### Table of change in volume per atom and substitution energy for antimony-doped crystals

Calculations with PBEsol in VASP 6.6.1 provide the change in volume per atom and substitution energy of 17 antimony-doped crystals, which are given in the table below.

```
crystal     crystal structure                                                             defect  change in volume (%)  substitution energy (eV)
Zr3Ge3N8                   R3                                         Sb-doped, cell of 28 atoms                  2.03                      5.25
SiC                        Cm                                         Sb-doped, cell of 32 atoms                  2.47                      4.04
ZnS                       R3m                                         Sb-doped, cell of 30 atoms                  2.94                      3.19
Mg3AsP                   Pmm2                                         Sb-doped, cell of 30 atoms                  2.18                      3.00
Ti2P                    P-62m                                         Sb-doped, cell of 27 atoms                  2.97                      2.13
ZnCd3TeSe3               P3m1                                         Sb-doped, cell of 32 atoms                 -0.22                      1.48
YFe2Si2                I4/mmm                                         Sb-doped, cell of 25 atoms                  2.75                      1.29
Ti3TaSi4                 Pmmm                                         Sb-doped, cell of 32 atoms                  2.92                      1.15
Si7Ge                    P3m1                                         Sb-doped, cell of 32 atoms                  1.26                      0.95
Si9Ge                     I-4                                         Sb-doped, cell of 30 atoms                  1.58                      0.93
Si6Ge                      Cm                                         Sb-doped, cell of 28 atoms                  1.16                      0.91
SnSeS                    Imma                                         Sb-doped, cell of 24 atoms                 -0.42                      0.75
Si2GeSn                 P-4m2  Sb-doped, +2% biaxial strain in the (001) plane, cell of 32 atoms                 -0.33                      0.56
Si3Sn                     R3m                                         Sb-doped, cell of 28 atoms                  1.94                      0.45
SrSi2                  P4_332                                         Sb-doped, cell of 24 atoms                  3.22                      0.42
ScAuSn           half-Heusler                                         Sb-doped, cell of 24 atoms                  0.23                      0.41
RbNiCl3              P6_3/mmc                                         Sb-doped, cell of 30 atoms                  4.50                      0.29
```

Knowing the change in volume per atom of a crystal in this table does not allow a reliable estimate of its substitution energy. Sb-doped ZnS (change in volume per atom 2.94 %, substitution energy 3.19 eV) and Sb-doped Ti3TaSi4 (change in volume per atom 2.92 %, substitution energy 1.15 eV) agree closely in the first property and differ clearly in the second.

The defects are neutral, and their energies refer to atoms exchanged with the pure elements.